Below are change in volume per atom, substitution energy and distance to the site's neighbours for 11 point defects in crystals that contain antimony. Every value comes from PET-OMat-S calculations done in UPET 0.3.1.

```
crystal	crystal structure	defect	change in volume (%)	substitution energy (eV)	mean distance to neighbours (Å)
V3Sb3N8	R3	Ge-doped, cell of 28 atoms	8.315	1.5	2.3861
Al3Sb2As	P3m1	Hg-doped, cell of 24 atoms	1.168	1.1	2.7496
Ga2SbP	P3m1	Pb-doped, cell of 36 atoms	2.279	1.1	2.8323
Ga6Sb5As	Cm	Si-doped, cell of 36 atoms	0.055	1.0	2.6564
AlIn2Sb3	I-4m2	Ge-doped, cell of 30 atoms	0.635	0.8	2.7630
Al3SbAsP	P3m1	Ge-doped, +2.4% biaxial strain in the (0001) plane, cell of 24 atoms	-0.324	0.6	2.4815
GaIn2Sb2As	P3m1	Zn-doped, cell of 24 atoms	-2.343	0.3	2.5951
Al2In3Sb3As2	R3m	Cd-doped, cell of 30 atoms	0.804	0.1	2.8021
Al2SbAs	R3m	Mg-doped, cell of 28 atoms	1.001	-0.1	2.7022
AuSnSb	P2_13	Se-doped, cell of 24 atoms	-0.922	-0.3	2.7677
K5CuSb2	R-3m	S-doped, +1.2% biaxial strain in the (0001) plane, cell of 32 atoms	-0.803	-0.9	2.2005
```

- Ge-doped V3Sb3N8 has the largest change in volume per atom of the set, 8.315 %, while the smallest change in volume per atom is that of Zn-doped GaIn2Sb2As, −2.343 %.
- As a rule, though with exceptions, the change in volume per atom is larger in crystals whose substitution energy is higher.
- Not every pair follows the tendency. The substitution energy of Si-doped Ga6Sb5As is higher than that of Mg-doped Al2SbAs (1.0 eV versus −0.1 eV), while its change in volume per atom of 0.055 % is smaller than the 1.001 % of Mg-doped Al2SbAs.
- A further pair goes against the trend as well. Compared with Cd-doped Al2In3Sb3As2, Ge-doped Al3SbAsP has the higher substitution energy, 0.6 eV against 0.1 eV, but its change in volume per atom, at −0.324 %, is smaller than the 0.804 % of Cd-doped Al2In3Sb3As2.

The defects are neutral, and their energies are for atoms exchanged with the pure elements.